The table lists 17 point defects in crystals that contain zinc. For each one it gives the change in volume per atom and distance to the site's neighbours. All values were calculated with r2SCAN+rVV10 in the unnamed plane-wave code.

| crystal | crystal structure | defect | change in volume (%) | mean distance to neighbours (Å) |
|---|---|---|---|---|
| ZnHgSn2Sb4 | I-4 | In-doped, cell of 32 atoms | −0.5 | 2.813 |
| ZnAlCu12Bi2 | P-6m2 | 25% Pb | −0.6 | 2.727 |
| Zn2GaAgSe4 | I-42m | Sn-doped, cell of 32 atoms | 2.4 | 2.676 |
| ZnCu2GeTe4 | I-4 | Li-doped, cell of 40 atoms | −0.2 | 2.637 |
| Cu2ZnSnS4 | I-42m | Ca-doped, cell of 32 atoms | 1.4 | 2.623 |
| ZrZn2 | cubic Laves | Ag-doped, cell of 24 atoms | 1.0 | 2.618 |
| ZnSe | zinc blende | Hg-doped, cell of 54 atoms | 1.0 | 2.614 |
| ZnCu2SiTe4 | I-42m | V-doped, cell of 32 atoms | 0.5 | 2.609 |
| Mg2ZnSe2S | Cmc2_1 | Hg-doped, cell of 48 atoms | 1.1 | 2.593 |
| ZnGeP2 | I-42d | Se-doped, cell of 32 atoms | 1.3 | 2.505 |
| Cu2ZnSnSe4 | I-42m | Si-doped, cell of 32 atoms | −0.5 | 2.382 |
| ZnS | P6_3mc | 4.17% Pt | 0.2 | 2.364 |
| Mg3Zn2O5 | I4/mmm | Bi-doped, cell of 50 atoms | 5.0 | 2.309 |
| Zn4SeS3 | R3m | Cu-doped, cell of 32 atoms | −0.7 | 2.300 |
| ZnGa2O4 | spinel | Pb-doped, cell of 28 atoms | 5.1 | 2.254 |
| MgZn2Hg3O6 | P3m1 | Al-doped, cell of 36 atoms | −0.8 | 1.805 |
| InGaZnO4 | R3m | B-doped, cell of 28 atoms | −2.7 | 1.526 |

The change in volume per atom and the distance to the site's neighbours vary here without a clear connection. At the top for change in volume per atom stands Pb-doped ZnGa2O4, with 5.1 %. At the bottom stands B-doped InGaZnO4, with −2.7 %.